# Worked example: band gap and effective electron mass of crystals of space group R-3m

We look at 7 crystals of space group R-3m. The table gives their band gap and effective electron mass. The values were calculated in GPAW 26.7.0 with GLLB-SC. The crystal structures were relaxed beforehand with r2SCAN.

```
crystal	band gap (eV)	electron mass (mₑ)
B6P	3.6	0.367
K4HgP2	3.1	0.381
B6Sb	2.9	0.216
NaAuBr2	2.2	0.302
TiSn3S8	1.5	0.575
CaP2C	1.5	0.890
CaAs2C	1.1	1.144
```

The band gap ranges from 1.1 eV for CaAs2C to 3.6 eV for B6P. There is a trend. A larger effective electron mass tends to go with a smaller band gap. The trend fails for B6P and B6Sb. Their effective electron mass values are 0.367 mₑ and 0.216 mₑ. Their band gap values are 3.6 eV and 2.9 eV. The band gap of B6P is larger, although its effective electron mass is larger. On average, the band gap is 2.7 eV for the crystals that contain phosphorus, of which there are 3. It is 1.9 eV for the rest.